The table below lists minimum direct gaps for 12 crystals of three elements, calculated with PBE in FLEUR. All calculations use structures relaxed previously with r2SCAN. The mean atomic mass is not a calculated result. It follows directly from the formula.

```
crystal         structure  mean atomic mass (u)  minimum direct gap (eV)
ScAuSn       half-Heusler                120.21                      1.3
Na3SbS4             I-43m                 39.87                      2.0
CdPbTe2              P3m1                143.70                      1.3
CaClF              P4/nmm                 31.51                      5.7
GaBAs2                R3m                 57.59                      0.4
SrSnO3   cubic perovskite                 50.87                      2.3
BaSnO3   cubic perovskite                 60.81                      1.3
CaSnO3   cubic perovskite                 41.36                      2.9
HfTi3O8              Pmmm                 37.51                      1.9
LaAlO3   cubic perovskite                 42.78                      3.6
ScTlSe2              R-3m                101.82                      1.1
Na4SeS             P4/mmm                 33.83                      2.3
```

Crystals with a higher mean atomic mass tend to have a smaller minimum direct gap, though not without exceptions. The tendency breaks for ScAuSn and GaBAs2. Although the mean atomic mass of ScAuSn (120.21 u) is higher than that of GaBAs2 (57.59 u), the minimum direct gap of ScAuSn (1.3 eV) is larger than that of GaBAs2 (0.4 eV). Another case of this kind concerns LaAlO3 and HfTi3O8. Of the two, LaAlO3 has the higher mean atomic mass, 42.78 u as opposed to 37.51 u, whereas its minimum direct gap is larger: 3.6 eV against 1.9 eV for HfTi3O8. In the series CaSnO3 2.9 eV, SrSnO3 2.3 eV, BaSnO3 1.3 eV, only one element changes, down a group, and minimum direct gap decreases each time.